Band gaps of crystals of space group R-3m that contain oxygen

For 6 crystals of space group R-3m that contain oxygen I calculated the band gaps with WC, using Quantum ESPRESSO. The results are in the table below. Structure relaxation was done earlier with PBE, and I kept those structures here. Mean atomic masses are not from the calculations but from the formulas.

| crystal | band gap (eV) | mean atomic mass (u) |
|---|---|---|
| HfSiO4 | 4.09 | 45.1 |
| Li2NbFe3O8 | 0.00 | 28.7 |
| SnSiO4 | 1.68 | 35.1 |
| NaInO2 | 1.80 | 42.5 |
| Li2Ti3NbO8 | 0.00 | 27.0 |
| Cs2Al2SO3 | 3.33 | 50.0 |

On the whole, band gap rises with mean atomic mass in this table, with some exceptions. Cs2Al2SO3 does not fit the trend. Compared with HfSiO4, its mean atomic mass is higher (50.0 u against 45.1 u), while its band gap is smaller (3.33 eV against 4.09 eV).